Calculated mean nearest-neighbour distance, density and formation energy of crystals that contain tungsten

Here are 15 crystals that contain tungsten, each with its mean nearest-neighbour distance, density and formation energy as calculated with r2SCAN in VASP.

| crystal | mean nearest-neighbour distance (Å) | density (g/cm³) | formation energy (eV/atom) |
|---|---|---|---|
| Sr2CdWO6 (Imm2) | 2.1117 | 6.7 | -2.58 |
| TiTaAl5W (P4/mmm) | 2.7654 | 7.2 | -0.25 |
| TiVW2O8 (Cm) | 1.9240 | 7.3 | -2.46 |
| ZnCdW4O10 (Amm2) | 1.9315 | 8.0 | -1.67 |
| CdWPb2O6 (Imm2) | 2.0415 | 9.0 | -1.74 |
| Zr3WN4 (Pm-3m) | 2.2603 | 9.2 | -1.43 |
| Ta2W2Si7Ge (Imm2) | 2.6443 | 9.8 | -0.28 |
| TaW3Si7Ge (Cm) | 2.6180 | 10.0 | -0.27 |
| WP (P6_3/mmc) | 2.3486 | 10.1 | 0.26 |
| Nb4WMo3 (I4/mmm) | 2.7864 | 10.5 | -0.11 |
| TaWSi2 (R-3m) | 2.5157 | 10.8 | 0.31 |
| TiWC (Pna2_1) | 2.1038 | 10.8 | -0.54 |
| ZrW2N3 (P-3m1) | 2.1723 | 12.9 | -0.53 |
| WMoC (Pca2_1) | 2.1032 | 13.0 | -0.11 |
| W3Mo5 (P2/m) | 2.7312 | 13.6 | -0.01 |

Of all entries, W3Mo5 has the highest density (13.6 g/cm³) and Sr2CdWO6 the lowest density (6.7 g/cm³). Ordering the crystals by rising formation energy puts them roughly in order of rising density too. The tendency does not hold for TiTaAl5W and Zr3WN4. With -0.25 eV/atom, TiTaAl5W has a higher formation energy than Zr3WN4 (-1.43 eV/atom), while its density, 7.2 g/cm³, is lower than that of Zr3WN4 (9.2 g/cm³). Here is a further case. ZrW2N3 has a formation energy of -0.53 eV/atom and a density of 12.9 g/cm³. WP has a higher formation energy of 0.26 eV/atom, yet its density is lower, at 10.1 g/cm³. The 3 crystals that contain molybdenum have a mean density of 12.4 g/cm³, the rest one of 9.3 g/cm³.